Computed band gaps of crystals that contain aluminium

I ran LAK calculations in VASP for 12 crystals that contain aluminium, and the table gives their band gaps. I took the structures from an earlier relaxation with PBE+D3(BJ). I did not calculate the mean atomic mass. It comes directly from the chemical formula.

```
crystal        structure  band gap (eV)  mean atomic mass (u)
AlB7N8              Imm2          3.323                    13
AlB5N6             P-6m2          3.169                    14
TaAlCl8               P2          3.155                    49
AlBN2              P-6m2          2.607                    16
Al2PBrCl2           P2/m          2.520                    39
AlGa9In2Se3S9       P31m          2.058                    59
AlGa3SeS3           P3m1          2.014                    51
AlBPN              P-6m2          0.403                    21
AlB7P4N4            Pmm2          0.274                    18
AlB2Sb3            P-6m2          0.000                    69
TaAlS4             P-6m2          0.000                    56
AlB3Sb4             Imm2          0.000                    68
```

The mean atomic mass and the band gap tend to move in opposite directions in this set. An exception to this is TaAlCl8. Its mean atomic mass (49 u) is higher than that of AlB7P4N4 (18 u), yet its band gap (3.155 eV) is larger than the 0.274 eV of AlB7P4N4.